### Table of formation energy, mean nearest-neighbour distance and band gap for crystals of space group Cm that contain selenium

The following table holds calculated values of the formation energy, mean nearest-neighbour distance and band gap for 6 crystals of space group Cm that contain selenium. The calculations were done with LDA in SIESTA 5.4.2.

```
crystal      formation energy (eV/atom)  mean nearest-neighbour distance (Å)  band gap (eV)
Zn4TeSe2S                         −0.55                                2.396          1.079
CoMoSe2S2                         −0.54                                2.314          0.000
Hg4TeSe2S                         −0.23                                2.599          0.000
Sb4Te5Se                          −0.09                                2.869          0.000
Cd4TeSe2S                         −0.49                                2.577          0.455
NbW3TeSe4S3                       −0.73                                2.472          0.000
```

The mean nearest-neighbour distance and the formation energy broadly rise together: the crystals with a larger mean nearest-neighbour distance mostly have a higher formation energy. Against this tendency, NbW3TeSe4S3 has a larger mean nearest-neighbour distance than CoMoSe2S2 (2.472 Å against 2.314 Å) and still a lower formation energy (−0.73 eV/atom against −0.54 eV/atom). For Hg4TeSe2S and Cd4TeSe2S, the mean nearest-neighbour distance is nearly the same, 2.599 Å against 2.577 Å. Their formation energies, however, are clearly different, −0.23 eV/atom against −0.49 eV/atom. The mean nearest-neighbour distance ranges from 2.314 Å for CoMoSe2S2 to 2.869 Å for Sb4Te5Se.